### Crystals with the rock-salt structure: Fermi velocity and density of states near the Fermi level

Values of Fermi velocity and density of states near the Fermi level are given for 9 crystals with the rock-salt structure. All were calculated with AM05 in Elk 10.4.9. The crystal structures were relaxed beforehand with r2SCAN.

| crystal | mean Fermi velocity (×10⁵ m/s) | DOS within 0.2 eV of the Fermi level (states/eV per atom) |
|---|---|---|
| LaTe | 5.95 | 0.7 |
| PdTe | 9.30 | 0.6 |
| HfB | 6.82 | 0.5 |
| ThN | 7.09 | 0.5 |
| ZrN | 10.20 | 0.3 |
| TaC | 9.70 | 0.3 |
| HfN | 10.98 | 0.3 |
| CdO | 2.23 | 0.2 |
| PdH | 7.59 | 0.2 |

The data give no consistent trend of Fermi velocity with density of states near the Fermi level.